Below you will find 8 crystals that contain arsenic, together with their band gaps. These numbers were calculated using VASP and DSH. These calculations start from crystal structures that had been relaxed with another method, namely HSE06. The mean atomic mass is fixed by the formula alone, so it does not depend on the calculations. Whether every one of these crystals can be made is not something these calculations reveal, and some exist only on paper.

```
crystal         structure  mean atomic mass (u)  band gap (eV)
InAsF6                R-3                    38          7.085
Al4GaAs3P2          I-4m2                    46          2.348
Ga3AsN2            Cmc2_1                    52          2.467
ZnAlAsSe              R3m                    62          2.707
Al4GaSb2As3         I-4m2                    65          1.475
Zn3Al3SbAs2Se3         Cm                    65          2.192
Zn3Al3Sb2AsSe3         Cm                    69          1.690
AlInAs2              P3m1                    73          1.433
```

The largest band gap in this table is that of InAsF6, 7.085 eV, while the smallest is that of AlInAs2, 1.433 eV. The mean atomic mass and the band gap tend to move in opposite directions in this table, although not without exception. Compared with Al4GaAs3P2, ZnAlAsSe has the higher mean atomic mass (62 u against 46 u), yet its band gap of 2.707 eV is larger than the 2.348 eV of Al4GaAs3P2.